**Formation energy and lattice parameter a of crystals of the CsCl type**

We begin with a table of 9 crystals of the CsCl type and their formation energy and lattice parameter a. The values come from calculations with PBEsol, carried out in VASP. The mean atomic mass follows from the formula alone, so it is not among the calculated results.

| crystal | formation energy (eV/atom) | mean atomic mass (u) | a (Å) |
|---|---|---|---|
| CaMg | −0.0883 | 32.19 | 3.93 |
| PbTe | −0.1882 | 167.40 | 3.91 |
| TlBi | 0.0618 | 206.68 | 3.89 |
| YNb | 0.5900 | 90.91 | 3.55 |
| AlCd | 0.2333 | 69.70 | 3.41 |
| TiCd | 0.0476 | 80.14 | 3.30 |
| ZrZn | −0.2989 | 78.30 | 3.30 |
| PtSi | −0.2938 | 111.58 | 3.05 |
| TiCu | −0.0471 | 55.71 | 3.04 |

In this table the formation energy and the lattice parameter a show no clear relation to each other.